We ran PBEsol+D3 calculations in GPAW 26.7.0 for 14 crystals that contain sulfur, and the table shows the resulting volume per atom, band gap and formation energy. No calculation was needed for the mean atomic mass, because it is set by the formula of each crystal.

| crystal | mean atomic mass (u) | volume per atom (Å³) | band gap (eV) | formation energy (eV/atom) |
|---|---|---|---|---|
| In4Se3S (P3m1) | 91.03 | 27.30 | 0.467 | -0.522 |
| Ba4SeS3 (Pm-3m) | 90.56 | 32.27 | 1.871 | -2.147 |
| GaIn5Se5S (P3m1) | 89.23 | 26.61 | 0.283 | -0.517 |
| GaAgSeS (I2_12_12_1) | 72.16 | 22.06 | 0.643 | -0.505 |
| In2CdS4 (spinel) | 67.18 | 22.15 | 1.338 | -0.744 |
| GaInS2 (R3m) | 62.17 | 22.73 | 0.915 | -0.652 |
| GaInS2 (P-3m1) | 62.17 | 23.01 | 1.000 | -0.650 |
| ZnIn2S4 (spinel) | 60.47 | 20.58 | 1.429 | -0.765 |
| AgGaS2 (I-42d) | 60.43 | 20.63 | 0.917 | -0.603 |
| Ga2CdS4 (spinel) | 54.30 | 19.49 | 1.534 | -0.741 |
| CuS (P4_2/mmc) | 47.80 | 17.05 | 0.000 | -0.180 |
| Al2SeS (P-3m1) | 41.25 | 22.49 | 1.039 | -0.783 |
| Mg3ZnS4 (P-43m) | 33.32 | 21.20 | 2.951 | -1.323 |
| Li3Al2GaS6 (C2) | 28.07 | 17.72 | 1.552 | -1.075 |

- If you sort by formation energy, CuS comes out on top with -0.180 eV/atom, while Ba4SeS3 sits at the bottom with -2.147 eV/atom.
- There is a general trend in the table for the formation energy to be lower where the band gap is larger.
- The trend does not hold for Ga2CdS4 and Al2SeS. Ga2CdS4 has a larger band gap than Al2SeS (1.534 eV and 1.039 eV). Its formation energy of -0.741 eV/atom is still higher than the -0.783 eV/atom of Al2SeS.